Surface energy and work function of films with (001) faces that contain silicon

Here we have 14 films with (001) faces that contain silicon, and for each one the table lists the surface energy and work function, all calculated with PBEsol in CP2K 2026.2.

```
crystal	crystal structure	film	surface energy (J/m²)	work function (eV)
Ta3Si4Ge2(001)	C222	6.6 Å	2.64	4.505
Ta2VSi6(001)	C222	6.5 Å	2.61	4.329
NbV2Si6(001)	C222	6.4 Å	2.46	4.395
TaSi2(001)	Fddd	13.0 Å	2.44	4.545
RuSi(001)	P2_13	4.7 Å	2.37	4.922
W2MoSi6(001)	C222	6.6 Å	2.36	4.533
Ni2Si(001)	Pnma	10.5 Å	2.36	4.522
NiSi(001)	Pnma	11.1 Å	2.24	4.508
Co2SiGe(001)	P2_1	4.6 Å	2.11	4.402
Ta3SiGe5(001)	C2	20.1 Å	1.89	4.593
ZrSi2(001)	Cmcm	5.5 Å	1.88	4.501
RhSi(001)	P2_1/c	5.1 Å	1.80	4.869
WMo2Si2Ge4(001)	C2/m	6.2 Å	1.65	4.609
LaMnSi2(001)	Cmcm	10.0 Å	1.56	3.672
```

Of all the crystals here, RuSi(001) gives the largest work function, 4.922 eV, and LaMnSi2(001) the smallest work function, 3.672 eV. There is no obvious connection in this table between the surface energy of a crystal and its work function.